## Table of density and maximum zone-centre phonon frequency without LO shift for crystals of three elements

For 10 crystals of three elements, I calculated the density and maximum zone-centre phonon frequency without LO shift with revPBE in VASP, and the results are in the table below. Unlike the other columns, the mean atomic mass is simply worked out from the formula.

| crystal | density (g/cm³) | max. phonon at Γ, no LO shift (cm⁻¹) | mean atomic mass (u) |
|---|---|---|---|
| KNbO3 (cubic perovskite) | 4.51 | 453.83 | 36 |
| Al2SbAs (P-4m2) | 3.82 | 344.40 | 63 |
| LiNbO3 (cubic perovskite) | 3.93 | 519.46 | 30 |
| AgNbO3 (cubic perovskite) | 6.40 | 452.93 | 50 |
| Si2Ge3Sn (I-4m2) | 4.35 | 369.79 | 65 |
| GaAl3N4 (Pm-3m) | 4.83 | 653.15 | 26 |
| TaCo2Rh (P4/mmm) | 12.68 | 242.29 | 100 |
| Li4BrCl3 (Cmmm) | 2.33 | 378.22 | 27 |
| TaCo2Ir (P4/mmm) | 15.32 | 228.36 | 123 |
| KZnP (P6_3/mmc) | 2.89 | 295.05 | 45 |

- Broadly speaking, a crystal with a higher mean atomic mass has a lower maximum zone-centre phonon frequency without LO shift, but the pattern is not strict.
- KNbO3 and Li4BrCl3 go the other way. The mean atomic mass is 36 u for KNbO3 and 27 u for Li4BrCl3, so higher for KNbO3, but the maximum zone-centre phonon frequency without LO shift of KNbO3 is higher, 453.83 cm⁻¹ against 378.22 cm⁻¹.
- In terms of maximum zone-centre phonon frequency without LO shift, the range runs from 228.36 cm⁻¹ for TaCo2Ir up to 653.15 cm⁻¹ for GaAl3N4.
- On average, the maximum zone-centre phonon frequency without LO shift is 475.41 cm⁻¹ for the 3 crystals that contain niobium and 358.75 cm⁻¹ for the others.